### Crystals that contain carbon compared by density of states near the Fermi level, volume per atom and density

The following table gives calculated density of states near the Fermi level, volume per atom and density for 10 crystals that contain carbon. The calculations used PBE and were carried out in VASP. Be aware that PBE usually overestimates volumes a little, so the densities come out slightly low.

```
crystal     structure  DOS within 0.2 eV of the Fermi level (states/eV per atom)  volume per atom (Å³)  density (g/cm³)
Y2C              R-3m                                                       0.92                  23.0            4.561
Sc3V3Tl2C2      P-4m2                                                       0.56                  16.2            7.393
TaC           WC type                                                       0.84                  11.6           13.782
ZrMoCN            R3m                                                       0.39                  11.4            7.778
Nb5C2N3          Immm                                                       0.42                  11.0            8.008
Ta4VC5         I4/mmm                                                       0.42                  10.9           12.740
TiTaCN         P4/mmm                                                       0.36                  10.5           10.109
TaMo4CN4        P-6m2                                                       0.42                  10.4           10.114
WCO              C2/m                                                       0.38                   9.6           12.178
Ti2SiCN2         P3m1                                                       0.21                   9.3            4.897
```

The table shows a positive tendency between volume per atom and density of states near the Fermi level. A larger volume per atom mostly comes with a higher density of states near the Fermi level. When ZrMoCN and Ta4VC5 are compared, the tendency is reversed: ZrMoCN has the larger volume per atom, 11.4 Å³ against 10.9 Å³, yet its density of states near the Fermi level is lower, 0.39 states/eV per atom against 0.42 states/eV per atom.